The numbers below are calculated, not measured: formation energy and minimum optical phonon frequency for 14 crystals that contain zinc, obtained with SevenNet-0 in SevenNet.

```
crystal	structure	formation energy (eV/atom)	min. optical phonon at Γ (cm⁻¹)
ZnF2	rutile	-2.2797	65.6
ZnCrAlFe	P4mm	-0.0742	116.7
Rb2ZnSeSO6	R-3m	-1.4435	38.7
MgZnCu2O4	P3m1	-1.2480	48.5
Gd3ZnC	Pm-3m	-0.3302	55.0
Zn2CuO3	P6_3mc	-1.1094	39.6
Zn2GeSnAs4	I-4	-0.1793	64.0
ZnAg2PbS4	I-42m	-0.2609	39.9
ZnCuO2	P-4m2	-0.9209	96.1
Ca3ZnSe4	Pm-3m	-1.5674	-108.6
ZnSiO3	Pnma	-2.0233	113.3
HfZnN2	P3m1	-1.0036	81.3
Zn3SbAs	Pm-3m	0.2759	-125.9
ZnSnO2	I-42d	-1.1226	-187.2
```

For these crystals, knowing the formation energy doesn't tell you much about the minimum optical phonon frequency. Of all the entries, ZnF2 has the lowest formation energy (-2.2797 eV/atom), while Zn3SbAs has the highest (0.2759 eV/atom). With a formation energy of -1.1094 eV/atom for Zn2CuO3 and -1.1226 eV/atom for ZnSnO2, the two are close in that respect, yet the minimum optical phonon frequency is quite different (39.6 cm⁻¹ versus -187.2 cm⁻¹).

In the phonon table, a negative frequency is how an imaginary frequency is reported. An imaginary mode tells you that the structure is not stable in this form.